Data on films that contain cadmium: mean nearest-neighbour distance and surface energy

Listed here are 15 films that contain cadmium with their mean nearest-neighbour distance and surface energy, all calculated with Stillinger-Weber using LAMMPS.

| crystal | crystal structure | film | mean nearest-neighbour distance (Å) | surface energy (J/m²) |
|---|---|---|---|---|
| Zn4CdSeS4(11-20) | R3m | 7.8 Å | 2.37 | 1.052 |
| Zn4CdSe4S(100) | Imm2 | 8.2 Å | 2.43 | 0.942 |
| ZnCd2SeS2(100) | Imm2 | 8.1 Å | 2.44 | 0.925 |
| Zn4CdSe5(100) | I-4m2 | 8.1 Å | 2.47 | 0.902 |
| ZnCdHgS3(11-20) | P3m1 | 8.2 Å | 2.43 | 0.877 |
| Zn3Cd3TeSe3S2(10-10) | P31m | 6.3 Å | 2.46 | 0.872 |
| Cd4HgS5(100) | I-4m2 | 8.4 Å | 2.53 | 0.867 |
| CdHgS2(100) | Pmn2_1 | 8.5 Å | 2.53 | 0.790 |
| Zn4CdTe4S(100) | Imm2 | 8.7 Å | 2.55 | 0.749 |
| Cd4HgSe4S(11-20) | R3m | 8.6 Å | 2.59 | 0.748 |
| Cd3TeSeS(010) | Cm | 8.7 Å | 2.60 | 0.724 |
| CdHgSeS(11-20) | R3m | 8.4 Å | 2.55 | 0.716 |
| Cd2TeS(11-20) | R3m | 8.9 Å | 2.60 | 0.658 |
| CdTe(110) | zinc blende | 7.0 Å | 2.82 | 0.551 |
| CdHg2Te3(010) | Imm2 | 20.8 Å | 2.80 | 0.421 |

At 1.052 J/m², the surface energy of Zn4CdSeS4(11-20) is the highest in the table. The surface energy of CdHg2Te3(010), at 0.421 J/m², is the lowest. There is a general tendency for a higher surface energy to be accompanied by a smaller mean nearest-neighbour distance. One departure from the tendency involves ZnCd2SeS2(100) and ZnCdHgS3(11-20). Although ZnCd2SeS2(100) has the higher surface energy of the two, at 0.925 J/m² against 0.877 J/m², its mean nearest-neighbour distance of 2.44 Å is larger than the 2.43 Å of ZnCdHgS3(11-20). The mean surface energy is 0.903 J/m² for the 7 crystals that contain zinc and 0.684 J/m² for the remainder.